# Crystals that contain lithium and their calculated Fermi velocity, Young's modulus, elastic constant C11 and volume per atom

We calculated the Fermi velocity, Young's modulus, elastic constant C11 and volume per atom of 14 crystals that contain lithium using r2SCAN as implemented in GPAW, and the results are collected in the following table.

| crystal | structure | mean Fermi velocity (×10⁵ m/s) | Young's modulus (GPa) | C11 (GPa) | volume per atom (Å³) |
|---|---|---|---|---|---|
| LiZn | CsCl type | 11.2 | 47.46 | 41.52 | 14.3 |
| Li2CdPb | Heusler | 10.5 | 44.78 | 43.46 | 19.7 |
| LiAl | Fd-3m | 5.3 | 94.95 | 78.31 | 16.1 |
| LiPt | CsCl type | 10.9 | 127.84 | 157.72 | 12.7 |
| LiCd | Fd-3m | 10.9 | 48.55 | 49.13 | 18.5 |
| Li2AlPt | F-43m | 9.1 | 106.31 | 117.26 | 13.7 |
| Li2AgPb | F-43m | 10.4 | 51.49 | 54.20 | 18.8 |
| Li2InAg | Heusler | 11.5 | 49.49 | 47.54 | 16.9 |
| LiNi2Ge | Heusler | 4.8 | 121.41 | 162.51 | 11.1 |
| Ca2LiTl | Heusler | 3.7 | 53.27 | 47.16 | 28.4 |
| Li3In | Fm-3m | 9.0 | 38.14 | 33.51 | 18.5 |
| Ca2LiIn | Heusler | 3.8 | 52.95 | 46.41 | 28.7 |
| LiGa2Co | Heusler | 5.9 | 153.55 | 156.65 | 12.3 |
| LiMgAl | half-Heusler | 9.6 | 16.41 | 45.09 | 20.8 |

The Young's modulus and the elastic constant C11 tend to increase together, so that crystals whose Young's modulus is higher mostly show a higher elastic constant C11. This trend does not hold for every pair, however. Of Ca2LiIn and LiCd, Ca2LiIn has the higher Young's modulus (52.95 GPa against 48.55 GPa), yet its elastic constant C11 (46.41 GPa) is lower than that of LiCd (49.13 GPa). The elastic constant C11 is highest for LiNi2Ge (162.51 GPa) and lowest for Li3In (33.51 GPa).